Calculated with r2SCAN in VASP 6.6.1: ionisation energy, minimum direct gap and electron affinity of 9 films that contain germanium. Before these calculations, all structures had been relaxed with PBEsol.

```
crystal          crystal structure                     film  ionisation energy (eV)  minimum direct gap (eV)  electron affinity (eV)
Ge7C(11-20)                   P3m1                    3.8 Å                     4.9                      0.6                   4.401
ZrGeSeO3(001)                    –  10 Å, Se at the surface                     5.1                      1.1                   4.441
SiGe(001)                     C2/c         13.9 Å, H-capped                     4.9                      1.2                   3.683
Si3Ge2(001)                   C2/m         10.6 Å, H-capped                     5.0                      1.5                   3.555
GeSb2Se4(11-20)               R-3m                    3.9 Å                     5.4                      1.6                   3.956
GeSe2(110)                   I-42d                   10.2 Å                     6.3                      1.7                   4.669
Zn2GeSn2O8(100)               C2/m                   10.4 Å                     7.6                      2.4                   5.128
MgGeO3(100)                   C2/m                   18.5 Å                     8.3                      3.5                   4.862
Al2SiGeO7(010)                  Cm                    7.8 Å                     7.8                      3.6                   4.195
```

The minimum direct gap ranges from 0.6 eV for Ge7C(11-20) to 3.6 eV for Al2SiGeO7(010). Crystals with a larger minimum direct gap mostly have a higher ionisation energy as well.

The tendency does not always hold. For SiGe(001), the minimum direct gap is larger than for ZrGeSeO3(001) (1.2 eV against 1.1 eV), and still its ionisation energy is lower (4.9 eV against 5.1 eV). Mean minimum direct gap: 2.6 eV for the 4 crystals that contain oxygen, 1.3 eV for the others.